## Electron affinity and minimum direct gap for films with (100) faces that contain phosphorus

Below are electron affinity and minimum direct gap for 9 films with (100) faces that contain phosphorus. The values were computed with revPBE, using GPAW 26.7.0. Structures: relaxed with PBE prior to these calculations.

| crystal | crystal structure | film | electron affinity (eV) | minimum direct gap (eV) |
|---|---|---|---|---|
| Al4GaAs2P3(100) | Imm2 | 5.9 Å | 4.95 | 0.64 |
| AlGa4P5(100) | Imm2 | 5.8 Å | 4.85 | 0.85 |
| Ga3As2P(100) | Imm2 | 6.0 Å | 4.55 | 0.92 |
| AlGa2P2N(100) | Imm2 | 3.6 Å | 3.94 | 1.19 |
| Ga4AsP2N(100) | – | 8 Å, N at the surface | 3.89 | 1.41 |
| GaPSe4(100) | I-4 | 6.0 Å | 3.76 | 1.61 |
| Al4Ga2As3P3(100) | – | 8 Å, P at the surface | 4.09 | 1.62 |
| Ga4SbAsP2(100) | – | 8 Å, Sb at the surface | 3.63 | 1.77 |
| Ga2AsP(100) | – | 8 Å, As at the surface | 3.65 | 1.86 |

The largest minimum direct gap belongs to Ga2AsP(100), at 1.86 eV. The smallest belongs to Al4GaAs2P3(100), at 0.64 eV. The table shows a tendency toward a smaller minimum direct gap in crystals with a larger electron affinity. Al4Ga2As3P3(100) and Ga4AsP2N(100) depart from this. The electron affinity of Al4Ga2As3P3(100) is larger (4.09 eV against 3.89 eV), but its minimum direct gap is larger (1.62 eV against 1.41 eV). Of the crystals listed, 4 contain aluminium. Their mean minimum direct gap is 1.07 eV, against 1.51 eV for the others.